### Sheets that contain iodine: calculated energy above the bulk and mean nearest-neighbour distance

We calculated the energy above the bulk and mean nearest-neighbour distance for 11 sheets that contain iodine and collected the results in the table below. The method was PET-MAD-S 1.6+D3(BJ), and the program was UPET 0.3.1.

```
crystal            form  energy above the bulk (J/m²)  mean nearest-neighbour distance (Å)
Be2PI      single layer                          0.31                                 2.19
ZnAl2P2I2  single layer                          0.29                                 2.38
Ga2Te2ICl      4 layers                          0.21                                 2.45
CuI            4 layers                          0.32                                 2.58
MgZnI4     single layer                          0.22                                 2.86
ThTe2I2    single layer                          0.22                                 3.02
BiI3           2 layers                          0.19                                 3.09
MgPb3I8    single layer                          0.18                                 3.11
BiTeI      single layer                          0.27                                 3.11
LaI3       single layer                          0.17                                 3.19
PbI2       single layer                          0.18                                 3.24
```

The mean nearest-neighbour distance and the energy above the bulk tended to move in opposite directions. Crystals whose mean nearest-neighbour distance was larger mostly had an energy above the bulk that was lower. The trend breaks for BiTeI and Ga2Te2ICl. Although the mean nearest-neighbour distance of BiTeI is larger (3.11 Å, compared with 2.45 Å for Ga2Te2ICl), the energy above the bulk of BiTeI is higher (0.27 J/m², compared with 0.21 J/m²). With a mean nearest-neighbour distance of 3.09 Å, BiI3 was almost level with BiTeI at 3.11 Å. The energy above the bulk, however, was 0.19 J/m² for BiI3 and 0.27 J/m² for BiTeI.